The table lists the density and volume per atom of 18 crystals that contain antimony, calculated with PBE in CP2K. Mean atomic masses are obtained from the formulas, independently of any calculation. As a rule, PBE yields slightly larger volumes than measured, and hence slightly lower densities. The calculations leave open whether each of these crystals can be made. Some have so far only been described on paper.

| crystal | structure | density (g/cm³) | volume per atom (Å³) | mean atomic mass (u) |
|---|---|---|---|---|
| PbSb | rock salt | 8.3 | 32.73 | 164.48 |
| AuSbSeS | Amm2 | 7.9 | 22.58 | 107.44 |
| La5Sb3 | P6_3/mcm | 6.6 | 33.58 | 132.48 |
| TiHgSbN | P3m1 | 6.5 | 24.58 | 96.06 |
| Sb8TeSe3 | P3m1 | 6.1 | 30.44 | 111.55 |
| In5BiSb4 | R3m | 5.6 | 37.53 | 127.01 |
| Y4AlGaSb6 | Pm | 5.4 | 30.57 | 98.57 |
| Ga2InSb3 | I-4m2 | 5.3 | 32.45 | 103.26 |
| GaSb | zinc blende | 5.2 | 30.29 | 95.74 |
| AlGaSbN | Pm | 5.1 | 18.93 | 58.12 |
| AlIn3Sb3As | Pmm2 | 5.1 | 33.34 | 101.46 |
| AlGa2InSb4 | Cm | 5.0 | 31.86 | 96.04 |
| AlGa2Sb3 | Cc | 4.9 | 30.32 | 88.62 |
| Al2GaSb3 | Imm2 | 4.5 | 30.35 | 81.49 |
| TaNbVSbO10 | Pm | 4.4 | 16.25 | 43.32 |
| BSbP2 | P-4m2 | 4.4 | 18.46 | 48.63 |
| Al4GaSb5 | R3m | 4.3 | 30.41 | 78.65 |
| Ba4NbSbS8 | C2/m | 4.2 | 28.83 | 72.89 |

The density ranges from 4.2 g/cm³ for Ba4NbSbS8 to 8.3 g/cm³ for PbSb. A higher mean atomic mass generally goes with a higher density. An exception: Ga2InSb3, with a higher mean atomic mass than TiHgSbN (103.26 u against 96.06 u), has a density of 5.3 g/cm³, which is lower than the 6.5 g/cm³ of TiHgSbN. Although the atoms of Ga2InSb3 are heavier on average than those of TiHgSbN, the density of Ga2InSb3 is lower. This follows from the volume per atom, which is 32.45 Å³ for Ga2InSb3 and 24.58 Å³ for TiHgSbN. Since density is mean atomic mass over volume per atom, the larger volume accounts for the difference.